**Maximum shift of a host atom and outward shift of the neighbours of cadmium vacancies from calculation**

The following table summarizes the maximum shift of a host atom and outward shift of the neighbours calculated for 8 cadmium vacancies, where every calculation used PET-MAD-S 1.6 in UPET 0.3.1.

```
crystal      crystal structure                                               defect  max. shift of a host atom (Å)  mean outward shift of neighbours (Å)
Cd2NF                     R-3m                         Cd vacancy, cell of 27 atoms                          0.373                                  0.28
Cd2SeS                  P4/mmm  Cd vacancy (next to 2 S and 4 Se), cell of 31 atoms                          0.181                                  0.11
Al2Cd                   I4/mmm                         Cd vacancy, cell of 26 atoms                          0.217                                 -0.07
CdAg                 CsCl type                         Cd vacancy, cell of 31 atoms                          0.109                                 -0.11
Cd2HgTeS2                 P3m1  Cd vacancy (next to 3 S and 1 Te), cell of 23 atoms                          0.258                                 -0.12
ZnCd5Hg2Se8                 Cm           Cd vacancy (site 2 of 5), cell of 31 atoms                          0.336                                 -0.21
ZnCdHgTe3                 P3m1                         Cd vacancy, cell of 23 atoms                          0.271                                 -0.27
ZnCdTe2                   P3m1                         Cd vacancy, cell of 35 atoms                          0.334                                 -0.29
```

The data do not reveal a clear dependence of the outward shift of the neighbours on the maximum shift of a host atom. Averaged over the 3 crystals that contain zinc, the maximum shift of a host atom is 0.314 Å, compared with 0.228 Å for the others.